## Crystals of three elements: effective electron mass, band gap and formation energy

For 9 crystals of three elements, the effective electron mass, band gap and formation energy were calculated with PBEsol+D3(BJ), using VASP. The results are gathered in the table below. The mean atomic mass in the table is not a result of the calculations. It follows directly from the formula.

```
crystal	structure	electron mass (mₑ)	mean atomic mass (u)	band gap (eV)	formation energy (eV/atom)
Cd5TeSe4	I-4m2	0.05	100.6	0.4	-0.43
In2SeS	R3m	0.09	85.2	0.5	-0.50
GaAlSb2	Pmn2_1	0.15	85.1	0.5	-0.03
LiAlSe2	R3m	0.18	48.0	0.9	-0.90
AlGa2N3	P6_3mc	0.22	34.7	2.6	-0.99
Al4As3P	Pmm2	0.29	45.5	1.1	-0.40
Al2TeSe	R3m	0.34	65.1	0.7	-0.38
ZnBeS2	P-4m2	0.40	34.6	2.9	-0.99
LaAlO3	cubic perovskite	0.51	42.8	3.5	-3.54
```

The effective electron mass ranges from 0.05 mₑ for Cd5TeSe4 to 0.51 mₑ for LaAlO3. If we compare the band gap with the effective electron mass, we see a general tendency for a larger band gap to come with a larger effective electron mass. An exception is AlGa2N3. Its band gap (2.6 eV) is larger than that of Al2TeSe (0.7 eV), while its effective electron mass (0.22 mₑ) is smaller than that of Al2TeSe (0.34 mₑ). If we take the 4 crystals that contain selenium, their mean effective electron mass is 0.17 mₑ. For the remaining crystals it is 0.31 mₑ.